**Computed minimum direct gap and formation energy of crystals that contain gallium**

For 10 crystals that contain gallium, the table gives the minimum direct gap and formation energy that VASP yields at the PBEsol level. Unlike the other columns, the mean atomic mass depends only on the formula.

| crystal | minimum direct gap (eV) | mean atomic mass (u) | formation energy (eV/atom) |
|---|---|---|---|
| Rb4TaGaF12 (P-3m1) | 4.20 | 45.6 | -3.002 |
| LiGaO2 (I4_1/amd) | 3.70 | 27.2 | -2.052 |
| YSc2GaSiO8 (Cm) | 3.51 | 31.1 | -2.949 |
| ZrGa2PbO6 (R32) | 2.60 | 53.4 | -2.044 |
| YAlGa4N6 (Cm) | 2.25 | 39.9 | -0.892 |
| Ga2In2SiO8 (C2/m) | 1.75 | 40.4 | -1.983 |
| Al2Ga2AsP3 (Fmm2) | 1.47 | 45.2 | -0.454 |
| MnGa2O4 (spinel) | 0.98 | 36.9 | -1.822 |
| Y3Sc2GaN6 (P2/m) | 0.29 | 42.5 | -1.535 |
| GaInN2 (R3m) | 0.18 | 53.1 | -0.245 |

Where the formation energy is higher, the minimum direct gap is usually smaller. One exception involves YAlGa4N6 and MnGa2O4. The formation energy of YAlGa4N6 is higher (-0.892 eV/atom against -1.822 eV/atom), but its minimum direct gap is larger (2.25 eV against 0.98 eV).

The minimum direct gap ranges from 0.18 eV for GaInN2 to 4.20 eV for Rb4TaGaF12. For the 3 crystals that contain nitrogen, the mean minimum direct gap is 0.91 eV, while the remaining crystals average 2.60 eV.